## Band gap, density and volume per atom of crystals of space group Pm-3m that contain antimony

We calculated the band gap, density and volume per atom of 6 crystals of space group Pm-3m that contain antimony with LAK, using VASP 6.6.1. The results are shown in the table below. We should keep in mind that the mean atomic mass is not a calculated result. It is simply read off from the formula.

\begin{tabular}{lrrrr}
\hline
crystal & band gap (eV) & density (g/cm³) & mean atomic mass (u) & volume per atom (Å³) \\
\hline
Ca3SbN & 0.7 & 3.6 & 51.20 & 23.30 \\
Cs12BiSb3 & 0.9 & 4.4 & 135.57 & 51.28 \\
Cs12Bi3Sb & 0.6 & 4.6 & 146.48 & 52.92 \\
Sr3SbN & 0.5 & 4.6 & 79.73 & 28.69 \\
Sb & 0.0 & 6.4 & 121.76 & 31.72 \\
Zn3SbN & 0.0 & 6.9 & 66.38 & 15.92 \\
\hline
\end{tabular}

Of all the crystals in the table, Zn3SbN has the highest density, at 6.9 g/cm³, and Ca3SbN has the lowest density, at 3.6 g/cm³. Comparing any two crystals in the table, the one with the larger band gap will usually have the lower density. This is a general pattern rather than a rule without exceptions. Cs12BiSb3 does not follow this pattern. Its band gap of 0.9 eV is larger than the 0.7 eV of Ca3SbN, yet its density, 4.4 g/cm³, is higher than that of Ca3SbN (3.6 g/cm³).